**Calculated maximum gap near the Fermi level and distance to the site's neighbours of point defects in crystals that contain oxygen**

With r2SCAN in GPAW 26.7.0, the maximum gap near the Fermi level and distance to the site's neighbours were calculated for 7 point defects in crystals that contain oxygen, and the table collects the results.

| crystal | crystal structure | defect | max. gap near the Fermi level (eV) | mean distance to neighbours (Å) |
|---|---|---|---|---|
| HfO2 | rutile | 25% F | 3.6 | 2.293 |
| ZnO | zinc blende | 6.25% N | 0.9 | 1.929 |
| MgCdC2O6 | R-3 | Ca-doped, cell of 40 atoms | 4.3 | 2.285 |
| AlIn3O6 | R3 | 16.7% Ge | 2.0 | 2.077 |
| Y2O3 | P-3m1 | 16.7% N | 2.8 | 2.580 |
| Cu2O | Pn-3m | 12.5% N | 0.8 | 1.806 |
| Ta2O5 | C2/c | 10% N | 1.8 | 1.982 |

A larger distance to the site's neighbours mostly goes with a larger maximum gap near the Fermi level. The tendency does not hold for Y2O3 with 16.7% N and Ca-doped MgCdC2O6: the distance to the site's neighbours of Y2O3 with 16.7% N is larger (2.580 Å against 2.285 Å), but its maximum gap near the Fermi level, 2.8 eV, is smaller than that of Ca-doped MgCdC2O6, 4.3 eV. No crystal in the table exceeds the maximum gap near the Fermi level of Ca-doped MgCdC2O6 (4.3 eV), and none falls below that of Cu2O with 12.5% N (0.8 eV).